Computed Young's modulus, elastic constant C33 and elastic constant C13: crystals of space group P4/nmm

Below are Young's modulus, elastic constant C33 and elastic constant C13 of 11 crystals of space group P4/nmm, all computed with PBE using VASP. These calculations say nothing about whether all of the crystals can be made. Some are known only on paper.

| crystal | Young's modulus (GPa) | C33 (GPa) | C13 (GPa) |
|---|---|---|---|
| CsLiBrCl | 16.3 | 30.6 | 5.9 |
| BaZnSbF | 35.4 | 49.4 | 29.6 |
| KMgSb | 35.7 | 33.6 | 12.9 |
| BaZnAsF | 61.2 | 67.8 | 32.7 |
| BaZnNF | 63.4 | 140.9 | 44.5 |
| BaZnPF | 76.1 | 80.2 | 35.5 |
| ZrSiTe | 78.8 | 20.3 | 18.5 |
| SrCoAgAs2 | 102.9 | 130.0 | 54.9 |
| LuHS | 148.3 | 125.7 | 55.9 |
| YScN2 | 310.2 | 334.9 | 87.5 |
| WMoSi4 | 424.5 | 506.0 | 88.8 |

Values of Young's modulus run from 16.3 GPa (CsLiBrCl) up to 424.5 GPa (WMoSi4). A higher elastic constant C13 mostly goes with a higher Young's modulus. An exception: BaZnAsF has the higher elastic constant C13 (32.7 GPa against 18.5 GPa for ZrSiTe) but a lower Young's modulus (61.2 GPa against 78.8 GPa). Going down the group, the Young's modulus changes direction: BaZnNF 63.4 GPa, BaZnPF 76.1 GPa, BaZnAsF 61.2 GPa, BaZnSbF 35.4 GPa.